For 9 films that contain lead, the table gives the ionisation energy and minimum direct gap that VASP yields at the HSEsol level. The crystal structures stem from an earlier PBEsol relaxation.

```
crystal          crystal structure                    film  ionisation energy (eV)  minimum direct gap (eV)
PbF2(001)               P2_12_12_1                   8.0 Å                     7.4                      5.9
CdPbTeSe(11-20)               P3m1                   6.9 Å                     5.4                      2.4
PbSe(110)                rock salt                   4.3 Å                     5.3                      2.3
Pb2TeSe(010)                     –  8 Å, Se at the surface                     5.2                      0.9
Pb5Te4Se(11-20)               R-3m                   9.0 Å                     5.1                      1.4
SnPbTeSe(11-20)                R3m                   8.7 Å                     4.9                      1.2
PbTe(001)                rock salt                   6.4 Å                     4.8                      1.6
Pb2SeS(110)                 P4/mmm                   6.0 Å                     4.8                      1.8
Si3PbC4(11-20)                P3m1                   8.1 Å                     4.7                      0.8
```

Crystals with a higher ionisation energy mostly have a larger minimum direct gap as well. An exception is Pb2TeSe(010), whose ionisation energy of 5.2 eV is higher than that of Pb2SeS(110) (4.8 eV), while its minimum direct gap, 0.9 eV, is smaller than that of Pb2SeS(110), 1.8 eV.